# Computed density of states near the Fermi level and work function for a set of films with (10-10) faces

We begin with a table of 8 films with (10-10) faces. It shows the density of states near the Fermi level and work function of each crystal, calculated in SIESTA 5.4.2 with LDA. These calculations start from crystal structures that had been relaxed with PBE.

| crystal | crystal structure | film | DOS within 0.2 eV of the Fermi level (states/eV per atom) | work function (eV) |
|---|---|---|---|---|
| BaCu(10-10) | P6_3/mmc | 3.9 Å | 0.722 | 1.67 |
| RbC8(10-10) | P6/mmm | 12.9 Å | 0.513 | 2.64 |
| NbN(10-10) | NiAs type | 7.8 Å | 0.469 | 3.37 |
| SrCu4As2(10-10) | R-3m | 3.6 Å | 0.285 | 3.76 |
| CoAg(10-10) | R-3m | 6.3 Å | 1.295 | 4.80 |
| PdTe2(10-10) | CdI2 type | 17.7 Å | 0.447 | 4.96 |
| GaSe(10-10) | NiAs type | 9.8 Å | 0.302 | 5.11 |
| CuPt(10-10) | R-3m | 3.9 Å | 0.820 | 5.55 |

The density of states near the Fermi level ranges from 0.285 states/eV per atom for SrCu4As2(10-10) to 1.295 states/eV per atom for CoAg(10-10). In this table, work function and density of states near the Fermi level show no clear relation to each other.